Band gap and formation energy in a set of crystals that contain hafnium

For 11 crystals that contain hafnium, the band gap and formation energy were calculated with PBE using VASP 6.6.1, and the results are collected in the table below. It is usual for PBE to give band gaps below the measured values. Calculations of this kind do not show whether all of these crystals can be made, and some exist only on paper.

| crystal | structure | band gap (eV) | formation energy (eV/atom) |
|---|---|---|---|
| ZrHfO4 | Pmmn | 4.20 | −3.4673 |
| BaSr2HfTi2O9 | P-3m1 | 2.17 | −3.2192 |
| Ba2Hf2SO5 | Pmmm | 2.23 | −2.9665 |
| Hf2SeSF4 | P4/mmm | 1.21 | −2.7525 |
| ZrHfMo2O8 | P2/m | 0.70 | −2.5374 |
| HfTiGaCuO6 | R3 | 1.04 | −2.3608 |
| HfRuSn2O6 | C2/m | 0.00 | −1.6996 |
| ZrHf2TaNbN5 | Imm2 | 0.00 | −1.4344 |
| ZrHfCrN3 | P3m1 | 0.00 | −1.3030 |
| HfTiSe4 | I-4m2 | 0.00 | −1.0314 |
| Li2HfCoP2 | P-4m2 | 0.00 | −0.7124 |

As a rule, though not without exceptions, the crystals with a higher formation energy are those with a smaller band gap. An exception is Ba2Hf2SO5 compared with BaSr2HfTi2O9: although the formation energy of Ba2Hf2SO5 is higher (−2.9665 eV/atom against −3.2192 eV/atom), its band gap is larger (2.23 eV against 2.17 eV). A mean band gap of 1.72 eV is found for the 6 crystals that contain oxygen, and one of 0.24 eV for those that do not.